### Volume per atom and density for a set of crystals of space group C2

Calculations with UPET at the PET-OMat-S+D3(BJ) level furnish the volume per atom and density of the 11 crystals of space group C2 collected in the following table. The mean atomic mass requires no calculation, being determined by the composition.

```
crystal      volume per atom (Å³)  density (g/cm³)  mean atomic mass (u)
AlB5P3N3                   14.622              2.0                 18.00
AlB5As3N3                  16.334              2.9                 28.98
AlB5Sb3N3                  18.259              3.7                 40.69
Zn5Se2S3                   20.677              4.7                 58.10
Al3Ga2InSb6                29.913              4.9                 88.81
AlGa3Cd2Se8                25.494              5.1                 78.05
Si3Sn3N8                   12.178              5.4                 39.46
TiIrBr6                    26.611              5.6                 89.94
Te2Se                      29.178              6.3                111.39
HfWO5                      12.365              8.5                 63.19
TaNbBi2                    22.479             12.8                172.95
```

In most cases, the crystal with the higher mean atomic mass of a given pair is also the one with the higher density. Compare Zn5Se2S3 with Si3Sn3N8: the mean atomic mass is higher for Zn5Se2S3 (58.10 u, against 39.46 u), whereas the density is lower (4.7 g/cm³, against 5.4 g/cm³).

With a volume per atom of 20.677 Å³, against 12.178 Å³ for Si3Sn3N8, Zn5Se2S3 is the less dense crystal, and this difference accounts for the result despite the heavier atoms of Zn5Se2S3. Another case of this kind concerns Al3Ga2InSb6 and HfWO5. Although the mean atomic mass of Al3Ga2InSb6 is higher (88.81 u, as opposed to 63.19 u for HfWO5), its density is lower, namely 4.9 g/cm³ against 8.5 g/cm³. Although its atoms are heavier, Al3Ga2InSb6 is less dense than HfWO5. This follows entirely from the volume per atom, which is 29.913 Å³ for Al3Ga2InSb6 but only 12.365 Å³ for HfWO5. The 3 crystals that contain boron have a mean density of 2.9 g/cm³, the remainder one of 6.7 g/cm³.